## Computed mean nearest-neighbour distance and density for crystals that contain indium

Table 1 lists the mean nearest-neighbour distance and density of 11 crystals that contain indium, calculated at the WC level with GPAW 26.7.0. Mean atomic masses were taken from the formulas and are not results of the calculations.

| crystal | mean nearest-neighbour distance (Å) | mean atomic mass (u) | density (g/cm³) |
|---|---|---|---|
| GaInO3 (P6_3/mmc) | 2.0064 | 46.51 | 6.6 |
| In2O (Pn-3m) | 2.1725 | 81.88 | 6.5 |
| GaIn2BiSb2 (Imm2) | 2.7633 | 125.31 | 6.2 |
| ZnGaInTe4 (I-4) | 2.6655 | 108.62 | 5.8 |
| GaIn3Sb2As2 (Cm) | 2.5968 | 100.94 | 5.6 |
| GaInSbAs (P3m1) | 2.6083 | 95.31 | 5.6 |
| GaIn2As3 (P3m1) | 2.5452 | 87.35 | 5.5 |
| GaInSbP (P3m1) | 2.5515 | 84.32 | 5.2 |
| Al2GaInN4 (P-42m) | 1.9493 | 36.82 | 5.1 |
| GaInAsP (P3m1) | 2.4785 | 72.61 | 5.0 |
| Al2InSb3 (P3m1) | 2.6810 | 89.01 | 4.8 |

- With few exceptions, the mean nearest-neighbour distance is larger where the mean atomic mass is higher.
- Exceptions do occur. GaIn3Sb2As2 has a higher mean atomic mass than Al2InSb3 (100.94 u against 89.01 u), yet its mean nearest-neighbour distance is smaller (2.5968 Å against 2.6810 Å).
- The mean nearest-neighbour distance ranges from 1.9493 Å for Al2GaInN4 to 2.7633 Å for GaIn2BiSb2.